### Comparison of volume per atom and density across crystals that contain titanium

The table below lists the volume per atom and density of 17 crystals that contain titanium, as calculated with PBE+D3(BJ) in VASP 6.6.1. Unlike the other columns, the mean atomic mass is obtained from the formula alone and was not calculated.

```
crystal                    volume per atom (Å³)  density (g/cm³)  mean atomic mass (u)
TiH2 (I4/mmm)                               6.9             4.02                  16.6
TiO2 (Pbcn)                                10.3             4.30                  26.6
TiO2 (P4_2/mnm)                            10.5             4.22                  26.6
TiB (Cmcm)                                 10.3             4.74                  29.3
TiC (WC type)                              10.5             4.74                  29.9
TiAl3 (Pmm2)                               15.6             3.43                  32.2
TiNCl (Pmmn)                               16.5             3.27                  32.4
TiSi2 (Fddd)                               13.6             4.25                  34.7
Ti3AlC (Pm-3m)                             14.1             4.30                  36.5
SrTiO3 (cubic perovskite)                  12.0             5.09                  36.7
TiS2 (CdI2 type)                           18.0             3.45                  37.3
TiAl (P4/mmm)                              15.5             4.00                  37.4
BaTiO3 (P4mm)                              13.1             5.93                  46.6
TiAs (P6_3/mmc)                            16.7             6.10                  61.4
TiAs (Cmmm)                                15.8             6.46                  61.4
TiAs (P4/mmm)                              18.5             5.51                  61.4
TiRh3 (Cu3Au type)                         13.8            10.73                  89.1
```

As a rule, though not without exceptions, the mean atomic mass is higher for those crystals whose volume per atom is larger. Exceptions do occur. For TiNCl, a volume per atom of 16.5 Å³ is found together with a mean atomic mass of 32.4 u, and for BaTiO3, a volume per atom of 13.1 Å³ together with a mean atomic mass of 46.6 u. Thus TiNCl has the larger volume per atom, but its mean atomic mass is lower. The largest volume per atom in the table is found for TiAs (P4/mmm), at 18.5 Å³, and the smallest volume per atom for TiH2, at 6.9 Å³. Averaged over the 3 crystals that contain arsenic, the volume per atom comes to 17.0 Å³, against 12.9 Å³ for the crystals that do not. The crystals TiSi2 and TiRh3 have nearly the same volume per atom (13.6 Å³ and 13.8 Å³), yet their values of mean atomic mass differ clearly: 34.7 u against 89.1 u.